### Computed volume per atom and band gap across crystals of space group Cmcm

The table lists the volume per atom and band gap of 6 crystals of space group Cmcm, calculated with r2SCAN+D3(BJ) in VASP.

\begin{tabular}{lrr}
\hline
crystal & volume per atom (Å³) & band gap (eV) \\
\hline
AgC2N3 & 13.45 & 3.07 \\
AuC2N3 & 13.61 & 2.46 \\
CuC2N3 & 12.71 & 2.32 \\
AgBiCl2O & 20.90 & 1.62 \\
AgBiSCl2 & 23.68 & 1.33 \\
CuSe & 19.23 & 0.00 \\
\hline
\end{tabular}

The largest volume per atom in the table belongs to AgBiSCl2, at 23.68 Å³, and the smallest to CuC2N3, at 12.71 Å³. In most pairs, the crystal with the larger band gap has the smaller volume per atom. AgC2N3 and CuC2N3 run against this tendency: AgC2N3 has the larger band gap (3.07 eV against 2.32 eV), yet its volume per atom is larger, 13.45 Å³ against 12.71 Å³. Split by whether they contain carbon, the crystals differ in mean volume per atom: 13.26 Å³ for those 3, 21.27 Å³ for the others. Replacing one element by the next heavier one in its group raises the volume per atom each time: CuC2N3 12.71 Å³, AgC2N3 13.45 Å³, AuC2N3 13.61 Å³.